For 14 crystals of space group I4mm, the electronic permittivity, effective electron mass and density come from calculations with PBE in VASP. The table collects them. The mean atomic mass column is not computed. It is fixed by the chemical formula.

```
crystal,electronic relative permittivity,electron mass (mₑ),density (g/cm³),mean atomic mass (u)
ScBiSeO2,10.573,0.329,7.10,72.98
La3LuCl4O4,4.288,0.960,5.75,66.46
ScBiSO2,9.323,0.492,6.53,63.60
YGaPbO4,5.871,0.374,7.43,61.40
Ba3SrCl4F4,2.910,0.592,4.30,59.78
Sr4H4Br3Cl,3.764,0.570,4.00,52.47
BaSr3Cl4F4,2.882,0.592,4.00,51.50
BaSrZr2O6,4.700,0.609,5.62,50.34
KLi2AuO2,3.760,1.143,5.23,46.99
Sr4H4BrCl3,3.597,0.575,3.64,45.06
BaSrTi2O6,5.894,0.632,5.36,41.67
ZrTiGe2O6,5.593,0.452,4.49,38.03
YMgGaO4,4.255,0.338,4.99,35.28
Sr2CaTi2O7,5.458,0.612,4.54,35.25
```

The highest electronic permittivity belongs to ScBiSeO2, at 10.573. The lowest belongs to BaSr3Cl4F4, at 2.882. The electronic permittivity and the density tend to rise together. A higher electronic permittivity usually comes with a higher density. An exception to the trend: ZrTiGe2O6 has a higher electronic permittivity than La3LuCl4O4 (5.593 against 4.288), but a lower density (4.49 g/cm³ against 5.75 g/cm³). ScBiSO2 and YGaPbO4 form one more exception. The electronic permittivity is higher for ScBiSO2 (9.323) than for YGaPbO4 (5.871). The density, however, is lower for ScBiSO2. It is 6.53 g/cm³, compared with 7.43 g/cm³ for YGaPbO4. YGaPbO4 and BaSrTi2O6 have nearly the same electronic permittivity, 5.871 and 5.894. Their densities differ clearly, with 7.43 g/cm³ against 5.36 g/cm³. The 10 crystals that contain oxygen have a mean electronic permittivity of 5.971. The others have a mean of 3.288.